Calculated volume per atom and density for 9 crystals that contain oxygen are tabulated here. Method: PET-OMat-S, program: UPET. The mean atomic mass is not a calculated result. It follows from the formula.

| crystal | structure | volume per atom (Å³) | density (g/cm³) | mean atomic mass (u) |
|---|---|---|---|---|
| ZnNiC2O6 | R-3 | 9.57 | 4.24 | 24.4 |
| Mg4CdO5 | I-4m2 | 13.13 | 3.66 | 29.0 |
| MgZn5O6 | P3m1 | 12.38 | 5.00 | 37.3 |
| NbInO4 | Cmmm | 12.93 | 5.82 | 45.3 |
| Sr2FeTeO6 | I4/m | 13.14 | 5.75 | 45.5 |
| GeSn3O8 | P2/m | 11.90 | 6.48 | 46.4 |
| Ga3In3WO12 | R3 | 11.80 | 6.88 | 48.9 |
| In2O3 | P-3m1 | 13.03 | 7.07 | 55.5 |
| BaCdSeO | Cmcm | 24.11 | 5.93 | 86.2 |

The mean atomic mass and the density tend to rise together, with some exceptions. The comparison between BaCdSeO and Ga3In3WO12 breaks the pattern. The mean atomic mass is 86.2 u for BaCdSeO and 48.9 u for Ga3In3WO12, but the density of BaCdSeO, 5.93 g/cm³, is lower than the 6.88 g/cm³ found for Ga3In3WO12. Although the atoms of BaCdSeO are heavier than those of Ga3In3WO12, each takes up 24.11 Å³ against 11.80 Å³. Since density is mean atomic mass divided by volume per atom, that is the full reason BaCdSeO is less dense.